For 7 crystals that contain phosphorus, the band gaps were calculated with r2SCAN50 in VASP and collected in the table below. The crystal structures had been relaxed beforehand with r2SCAN. The mean atomic mass was not a calculated result. It followed directly from the chemical formula.

| crystal | band gap (eV) | mean atomic mass (u) |
|---|---|---|
| Ga4BiP3 (P-43m) | 2.59 | 73 |
| Ga4SbP3 (P-43m) | 3.08 | 62 |
| Ga4AsP3 (P-43m) | 3.95 | 56 |
| Ga3In2P5 (R3m) | 4.03 | 59 |
| CdP2 (Pna2_1) | 4.27 | 58 |
| GaP (wurtzite) | 4.38 | 50 |
| GaP (zinc blende) | 4.39 | 50 |

The band gap ranged from 2.59 eV for Ga4BiP3 to 4.39 eV for GaP (zinc blende). A higher mean atomic mass mostly went together with a smaller band gap. Compared with Ga4AsP3, Ga3In2P5 had a higher mean atomic mass, 59 u against 56 u, but a larger band gap, 4.03 eV against 3.95 eV, contrary to the tendency. The band gap decreased at every step along Ga4AsP3 3.95 eV, Ga4SbP3 3.08 eV, Ga4BiP3 2.59 eV, in which only one element changed, moving down its group.